The table lists the minimum optical phonon frequency and transverse speed of sound of 13 crystals of space group Amm2, calculated with PET-MAD-S 1.6 in UPET.

\begin{tabular}{lrr}
\hline
crystal & min. optical phonon at Γ (cm⁻¹) & transverse speed of sound (km/s) \\
\hline
TiVSi4 & 173.3 & 4.7 \\
ZrTi2VSi8 & 169.8 & 4.7 \\
TiNbSi4 & 155.3 & 4.4 \\
ZrTi2NbSi8 & 154.2 & 4.4 \\
TiWSi4 & 140.3 & 3.7 \\
ZrTi2TaSi8 & 132.8 & 4.1 \\
Ta2Nb3C2N3 & 77.2 & 4.1 \\
IrMoO5 & 69.9 & 3.5 \\
SrCa3Zn2P4 & 65.0 & 2.4 \\
Be3CdSeS3 & 62.6 & 3.1 \\
Al2Ga2SbAs3 & 50.7 & 2.8 \\
ZrPN3 & 47.1 & 4.3 \\
Al4Sb3As & 46.6 & 2.7 \\
\hline
\end{tabular}

With only one element exchanged down its group, the transverse speed of sound drops step by step: ZrTi2VSi8 4.7 km/s, ZrTi2NbSi8 4.4 km/s, ZrTi2TaSi8 4.1 km/s. Ranking the crystals by minimum optical phonon frequency and by transverse speed of sound gives broadly similar orders, with a higher minimum optical phonon frequency usually meaning a higher transverse speed of sound. The tendency does not hold between IrMoO5 and ZrPN3: the minimum optical phonon frequency is 69.9 cm⁻¹ for IrMoO5 and 47.1 cm⁻¹ for ZrPN3, but the transverse speed of sound is 3.5 km/s for IrMoO5 and 4.3 km/s for ZrPN3, so IrMoO5 has the lower transverse speed of sound. ZrPN3 and Al4Sb3As have nearly the same minimum optical phonon frequency (47.1 cm⁻¹ and 46.6 cm⁻¹) but clearly different values of the transverse speed of sound (4.3 km/s and 2.7 km/s).